In this exercise we work with 10 crystals of space group P-3m1, whose maximum zone-centre phonon frequency without LO shift and elastic constant C44 were computed at the PET-OMAD-S level in UPET.

| crystal | max. phonon at Γ, no LO shift (cm⁻¹) | C44 (GPa) |
|---|---|---|
| La2SO2 | 327.67 | 35.13 |
| NbGaC2 | 668.33 | 68.63 |
| SrAl2Si2 | 361.65 | 35.01 |
| CdPb2S3 | 225.68 | 32.34 |
| BaAl2C2 | 513.59 | 72.47 |
| Y3Mg2In | 221.18 | 18.86 |
| BaPb2As2 | 141.16 | 20.72 |
| Y3Si2Cl | 304.13 | 44.74 |
| Cu5PdSn6 | 231.73 | 48.00 |
| Ti3Mo3P4C2 | 567.04 | 146.10 |

Elastic constant C44 and maximum zone-centre phonon frequency without LO shift tend to move together here, a higher elastic constant C44 mostly coming with a higher maximum zone-centre phonon frequency without LO shift. Against the tendency, Cu5PdSn6 combines a higher elastic constant C44 than SrAl2Si2 (48.00 GPa against 35.01 GPa) with a maximum zone-centre phonon frequency without LO shift that is lower (231.73 cm⁻¹ against 361.65 cm⁻¹). The 3 crystals that contain carbon have a mean elastic constant C44 of 95.73 GPa. The others average 33.54 GPa. The elastic constant C44 ranges from 18.86 GPa for Y3Mg2In up to 146.10 GPa for Ti3Mo3P4C2.